Below are 10 crystals that contain rubidium. Their minimum direct gaps come from calculations with HSE06@PBE in GPAW 26.7.0. The relaxation of the structures was done beforehand, with r2SCAN. The column with the mean atomic mass needs no calculation. The formula is enough to find it.

```
crystal,mean atomic mass (u),minimum direct gap (eV)
Rb2PtSi2 (P-3m1),84.4,0.5
Rb3SiH7 (P4/mbm),26.5,4.1
Rb2InAgCl6 (Fm-3m),60.6,2.4
Rb2HgF4 (I4/mmm),63.9,5.3
RbAlSiO4 (P6_3),29.2,6.5
RbKCd2F6 (Fm-3m),46.3,5.0
Rb3Sb (Fm-3m),94.5,1.2
Rb2TeI6 (Fm-3m),117.8,2.2
Rb2TeCl6 (Fm-3m),56.8,3.6
Rb2TeBr6 (Fm-3m),86.4,2.9
```

In most cases, a larger minimum direct gap goes with a lower mean atomic mass. There may be exceptions. Rb2HgF4 does not fit the trend when compared with Rb3SiH7. It has the larger minimum direct gap of the two (5.3 eV and 4.1 eV). However, its mean atomic mass is higher (63.9 u and 26.5 u). One more exception is Rb2TeI6 compared with Rb2PtSi2. Its minimum direct gap is larger, 2.2 eV against 0.5 eV. Its mean atomic mass is higher, 117.8 u against 84.4 u. The minimum direct gap is largest for RbAlSiO4, at 6.5 eV. It is smallest for Rb2PtSi2, at 0.5 eV.